None of the values in this table are measured. The maximum shift of a host atom and outward shift of the neighbours of these 8 point defects in crystals that contain germanium come from rigid-ion Morse calculations carried out in LAMMPS.

```
crystal    crystal structure                                             defect  max. shift of a host atom (Å)  mean outward shift of neighbours (Å)
SiGe3O8                 C2/m  Si-on-Ge antisite (site 2 of 2), cell of 36 atoms                           0.05                                   0.0
SiGeO4                  Pmmm  Si-on-Ge antisite (site 2 of 2), cell of 36 atoms                           0.05                                   0.0
Mg2SiGeO6                 R3                Si-on-Ge antisite, cell of 40 atoms                           0.08                                   0.0
MgCoGeO4                Imma                Mg-on-Co antisite, cell of 28 atoms                           0.00                                   0.0
Si2GeO6                   C2                Ge-on-Si antisite, cell of 36 atoms                           0.16                                   0.1
Zn2GeSnO6                 R3                Sn-on-Ge antisite, cell of 40 atoms                           0.12                                   0.1
Si3GeO8                   C2  Ge-on-Si antisite (site 1 of 2), cell of 24 atoms                           0.13                                   0.1
SiGeSn2O8               P2/m                Sn-on-Si antisite, cell of 48 atoms                           0.21                                   0.1
```

The largest maximum shift of a host atom in the table belongs to the Sn-on-Si antisite in SiGeSn2O8, at 0.21 Å, and the smallest to the Mg-on-Co antisite in MgCoGeO4, at 0.00 Å. In most cases, going to a crystal with a larger outward shift of the neighbours also brings a larger maximum shift of a host atom.